## Results for point defects in crystals that contain gallium: maximum atomic spin moment, distance to the site's neighbours and gap between filled and empty levels

For 7 point defects in crystals that contain gallium, maximum atomic spin moment, distance to the site's neighbours and gap between filled and empty levels were calculated with HSE06 in the unnamed code. The table sums up what came out.

| crystal | crystal structure | defect | max. spin moment of an atom (μB) | mean distance to neighbours (Å) | gap between filled and empty levels (eV) |
|---|---|---|---|---|---|
| Ga2TeSe2 | I4_1md | Ge-doped, cell of 40 atoms | 0.2 | 2.6101 | 0.68 |
| GaP | zinc blende | Se-doped, cell of 32 atoms | 0.3 | 2.5949 | 0.63 |
| LaGaO3 | R-3c | 16.7% P | 0.5 | 2.5375 | 0.30 |
| Mg2GaCuSe4 | I-42m | As-doped, cell of 40 atoms | 0.3 | 2.5049 | 0.87 |
| YGaO3 | Pnma | P-doped, cell of 40 atoms | 0.4 | 2.4398 | 2.04 |
| NbGaO4 | C2/m | 25% Zn | 0.7 | 2.1305 | 1.57 |
| GaN | wurtzite | V-doped, cell of 48 atoms | 1.6 | 1.9778 | 2.28 |

In most cases a larger distance to the site's neighbours goes along with a smaller maximum atomic spin moment. The trend breaks for LaGaO3 with 16.7% P and As-doped Mg2GaCuSe4. With 2.5375 Å against 2.5049 Å, the distance to the site's neighbours of LaGaO3 with 16.7% P is larger, while its maximum atomic spin moment of 0.5 μB is larger than the 0.3 μB of As-doped Mg2GaCuSe4. The distance to the site's neighbours is largest for Ge-doped Ga2TeSe2, at 2.6101 Å, and smallest for V-doped GaN, at 1.9778 Å.